Computed maximum atomic spin moments for a set of crystals that contain silicon

Calculations with revPBE in FLEUR supply the maximum atomic spin moments of the 9 crystals that contain silicon gathered in the following table. The crystal structures had been relaxed with PBE before these calculations. Only the mean atomic mass was not calculated, since it follows directly from the formula.

| crystal | max. spin moment of an atom (μB) | mean atomic mass (u) |
|---|---|---|
| TiSi2 (fluorite) | 0.2 | 35 |
| MnSi2 (fluorite) | 1.6 | 37 |
| MnSi2 (I4/mmm) | 1.0 | 37 |
| MnSi (P2_13) | 1.0 | 42 |
| CoSi (CsCl type) | 0.6 | 44 |
| CoNiSi (half-Heusler) | 1.3 | 49 |
| Fe3Si (Pm-3n) | 2.2 | 49 |
| EuSi2 (I4_1/amd) | 6.6 | 69 |
| DyTiSi (P4/nmm) | 4.8 | 79 |

In general, a larger maximum atomic spin moment goes together with a higher mean atomic mass, though not in every case. Against this tendency, MnSi2 (fluorite) has a larger maximum atomic spin moment than CoSi (1.6 μB against 0.6 μB) but a lower mean atomic mass (37 u against 44 u). Across the table, the maximum atomic spin moment is largest for EuSi2 (6.6 μB) and smallest for TiSi2 (0.2 μB).